In the following table, 6 films that contain nickel are compared by their maximum atomic spin moment and density of states near the Fermi level, as calculated with PBE in CP2K 2026.2. Structural relaxation preceded the calculations and was carried out with PBEsol.

| crystal | crystal structure | film | max. spin moment of an atom (μB) | DOS within 0.2 eV of the Fermi level (states/eV per atom) |
|---|---|---|---|---|
| VNi4Si2Ge(100) | – | 9 Å, V at the surface | 2.214 | 0.65 |
| Fe3NiB4(001) | – | 8 Å, Ni at the surface | 1.914 | 0.58 |
| MnFe2Ni3B3(010) | – | 8 Å, Mn at the surface | 3.938 | 0.56 |
| Ni2Pt(001) | – | 10 Å, Pt at the surface | 0.000 | 2.42 |
| Ti4V2Ni3(111) | – | 10 Å, V at the surface | 0.000 | 1.99 |
| MnNi3(111) | Cu3Au type | 8.1 Å | 3.869 | 0.96 |

There is a general tendency for the density of states near the Fermi level to be lower when the maximum atomic spin moment is larger. Against this tendency, the density of states near the Fermi level of MnNi3(111) is higher than that of Fe3NiB4(001), 0.96 states/eV per atom as opposed to 0.58 states/eV per atom, even though MnNi3(111) has the larger maximum atomic spin moment of the two (3.869 μB as opposed to 1.914 μB). Values of the density of states near the Fermi level extend from 2.42 states/eV per atom in the case of Ni2Pt(001) to 0.56 states/eV per atom in the case of MnFe2Ni3B3(010).